This table holds calculated maximum zone-centre phonon frequency without LO shift, minimum optical phonon frequency, shear modulus and mean nearest-neighbour distance of 9 crystals of space group P2/m. Method: SevenNet-l3i5, program: SevenNet.

<table>
<tr><th>crystal</th><th>max. phonon at Γ, no LO shift (cm⁻¹)</th><th>min. optical phonon at Γ (cm⁻¹)</th><th>shear modulus (GPa)</th><th>mean nearest-neighbour distance (Å)</th></tr>
<tr><td>MnCoB8</td><td>874</td><td>142</td><td>114.2</td><td>1.78</td></tr>
<tr><td>TiRu3O8</td><td>664</td><td>64</td><td>73.5</td><td>1.96</td></tr>
<tr><td>TiNb2RuO8</td><td>670</td><td>60</td><td>64.2</td><td>1.99</td></tr>
<tr><td>SrCaMg4Bi4</td><td>214</td><td>35</td><td>12.4</td><td>3.04</td></tr>
<tr><td>ZrCrAgTe4</td><td>204</td><td>25</td><td>10.9</td><td>2.83</td></tr>
<tr><td>HfNbRu2O8</td><td>746</td><td>10</td><td>75.3</td><td>2.02</td></tr>
<tr><td>FeCo2Pd</td><td>270</td><td>−70</td><td>72.0</td><td>2.59</td></tr>
<tr><td>VAlCd4O8</td><td>640</td><td>−195</td><td>41.1</td><td>2.02</td></tr>
<tr><td>Zr2HfSiO8</td><td>830</td><td>−225</td><td>88.2</td><td>1.97</td></tr>
</table>

Mean nearest-neighbour distance ranges from 1.78 Å for MnCoB8 to 3.04 Å for SrCaMg4Bi4. The mean nearest-neighbour distance and the maximum zone-centre phonon frequency without LO shift tend to move in opposite directions: a larger mean nearest-neighbour distance mostly comes with a lower maximum zone-centre phonon frequency without LO shift. The trend fails for HfNbRu2O8 against TiRu3O8. Mean nearest-neighbour distance: 2.02 Å and 1.96 Å. Maximum zone-centre phonon frequency without LO shift: 746 cm⁻¹ and 664 cm⁻¹. So HfNbRu2O8 has the larger mean nearest-neighbour distance, yet its maximum zone-centre phonon frequency without LO shift is higher.

A negative frequency in the table marks an imaginary mode. Such a mode means the structure is unstable as given. Whether each of these crystals can be made is beyond what these calculations show. Some are known only on paper.